## Notes on crystals of space group C2/m: formation energies

The table below covers 14 crystals of space group C2/m. Its columns give the formation energies. None of these values was measured. They come from PBEsol calculations in GPAW. The mean atomic mass is listed for comparison. It is worked out from the formula alone.

| crystal | mean atomic mass (u) | formation energy (eV/atom) |
|---|---|---|
| Si3GeO8 | 23.74 | −2.4696 |
| Zr2Cu | 82.00 | −0.0946 |
| Cr5W2 | 89.67 | 0.0995 |
| In2Au3Bi | 171.59 | −0.0504 |
| NaSbS2 | 52.22 | −0.7043 |
| Ni3Bi4 | 144.57 | −0.0174 |
| NbV2Te6 | 106.71 | −0.4136 |
| Ti2CN | 30.44 | −1.4399 |
| Zr5VN6 | 49.26 | −1.7828 |
| HfTi2N3 | 52.71 | −1.8761 |
| KAg3Se2 | 86.77 | −0.3947 |
| NbW2Mo | 139.13 | −0.0686 |
| Cd3Os4Si3 | 118.24 | 0.0556 |
| Fe5Ni2 | 56.66 | 0.0642 |

The highest formation energy belongs to Cr5W2 (0.0995 eV/atom). The lowest formation energy belongs to Si3GeO8 (−2.4696 eV/atom). Crystals with a higher mean atomic mass tend to have a higher formation energy as well. Take In2Au3Bi and Cr5W2. The mean atomic mass of In2Au3Bi is higher, 171.59 u against 89.67 u. But its formation energy is lower, −0.0504 eV/atom against 0.0995 eV/atom. NbV2Te6 against Fe5Ni2 breaks the tendency too. The mean atomic mass is 106.71 u for NbV2Te6 and 56.66 u for Fe5Ni2, so NbV2Te6 has the higher mean atomic mass. Even so, NbV2Te6 has the lower formation energy, with −0.4136 eV/atom against 0.0642 eV/atom.